For 6 crystals that contain oxygen, the minimum direct gaps were calculated with AM05+SOC, using VASP, and the results are collected in the following table. The calculations use structures that had previously been relaxed with PBEsol. The mean atomic mass is included for reference. It is derived from the formula, not from the calculations.

```
crystal                    minimum direct gap (eV)  mean atomic mass (u)
ZrHfSi2O8 (I-4m2)                            5.143                  37.8
BaTiO3 (cubic perovskite)                    1.762                  46.6
BaTiO3 (Amm2)                                2.423                  46.6
BaTiO3 (P4mm)                                2.127                  46.6
BaTiO3 (R3m)                                 2.565                  46.6
SnO2 (rutile)                                0.966                  50.2
```

The minimum direct gap is largest for ZrHfSi2O8, at 5.143 eV, and smallest for SnO2, at 0.966 eV. The mean atomic mass and the minimum direct gap tend to move in opposite directions: where the mean atomic mass is higher, the minimum direct gap is usually smaller.